Computed effective electron mass and minimum direct gap of crystals that contain titanium

Calculations with SCAN in VASP supplied the effective electron mass and minimum direct gap of the 11 crystals that contain titanium shown in the table. All structures had been relaxed with r2SCAN prior to the calculations reported here.

```
crystal,electron mass (mₑ),minimum direct gap (eV)
BaSrTi2O6 (P4/mmm),0.6,2.43
Sr3Hf2TiO9 (P4/mmm),0.7,2.61
TiGeO4 (P-4m2),0.4,2.68
Ba2HfTiO6 (P4/mmm),0.7,2.80
SrTi2PbO6 (Amm2),0.8,3.01
Ba2TiSnO6 (P4/mmm),0.4,3.26
Ba3HfTi2O9 (Amm2),0.9,3.32
TiO2 (C2/m),2.1,3.34
ZrHf2TiO8 (P2),1.0,3.39
Zr2HfTiO8 (Cm),1.0,3.51
TiGeO4 (R-3m),3.3,4.49
```

In most pairs of crystals, the one whose effective electron mass is larger also has the larger minimum direct gap. Sr3Hf2TiO9 has a larger effective electron mass than Ba2TiSnO6 (0.7 mₑ against 0.4 mₑ), yet its minimum direct gap is smaller, at 2.61 eV against 3.26 eV.